Table of mean nearest-neighbour distance and density for crystals that contain hafnium

Using Quantum ESPRESSO 7.5 with PBEsol, we computed mean nearest-neighbour distance and density for 12 crystals that contain hafnium. The values follow. Mean atomic masses come directly from the formulas, not from the calculations.

```
crystal	structure	mean atomic mass (u)	mean nearest-neighbour distance (Å)	density (g/cm³)
Mg2HfTiO6	P4mm	37	1.92	4.78
BaHfGa2O6	I-42m	55	2.07	8.00
HfNbCrN3	P3m1	61	2.14	10.01
ZrHf6TiO16	Amm2	61	2.01	9.34
HfCdO3	Cm	68	2.10	9.14
CaHf2PbO6	Pmm2	70	2.08	8.34
HfNi2Si2	I4/mmm	70	2.37	8.84
Zr2Hf2CN3	R-3m	74	2.26	10.41
ZrHfN2	C2	74	2.24	10.67
Hf2ZnCuSi4	P-4m2	75	2.56	8.29
ZrHf2CN2	I4/mmm	81	2.26	11.43
HfWMo2N2	P4mm	97	2.15	13.15
```

Crystals whose mean atomic mass is higher tend to have a larger mean nearest-neighbour distance as well. This does not hold for HfWMo2N2 and HfNi2Si2. Although HfWMo2N2 has the higher mean atomic mass (97 u against 70 u), its mean nearest-neighbour distance of 2.15 Å is smaller than the 2.37 Å of HfNi2Si2. Of all entries, Hf2ZnCuSi4 has the largest mean nearest-neighbour distance, at 2.56 Å, and Mg2HfTiO6 the smallest, at 1.92 Å.